For 7 crystals of space group I4_1md, the band gap, density and volume per atom were calculated with PBE+D3(BJ). The calculations were run in CP2K 2026.2, and the results are collected in the table below. The mean atomic mass requires no calculation of the crystal. It is fixed by the composition. The band gaps obtained with PBE+D3(BJ) usually fall below the measured ones.

\begin{tabular}{lrrrr}
\hline
crystal & band gap (eV) & mean atomic mass (u) & density (g/cm³) & volume per atom (Å³) \\
\hline
GePbO4 & 0.0 & 57.3 & 7.9 & 12.06 \\
LuAgSeS & 0.8 & 98.5 & 7.5 & 21.78 \\
SiPbO4 & 0.4 & 49.9 & 7.5 & 11.09 \\
LuCuSeS & 0.9 & 87.4 & 7.3 & 19.84 \\
GeSnO4 & 0.6 & 42.6 & 6.3 & 11.18 \\
SnSiO4 & 2.1 & 35.1 & 5.7 & 10.21 \\
SiGeO4 & 2.6 & 27.5 & 5.2 & 8.81 \\
\hline
\end{tabular}

Where the mean atomic mass is higher, the volume per atom is mostly larger too. SiPbO4 and GeSnO4 run against this tendency. SiPbO4 has the higher mean atomic mass (49.9 u against 42.6 u), yet its volume per atom is smaller (11.09 Å³ against 11.18 Å³). The mean volume per atom is 10.04 Å³ for the 3 crystals that contain silicon. It is 16.21 Å³ for all other crystals in the table.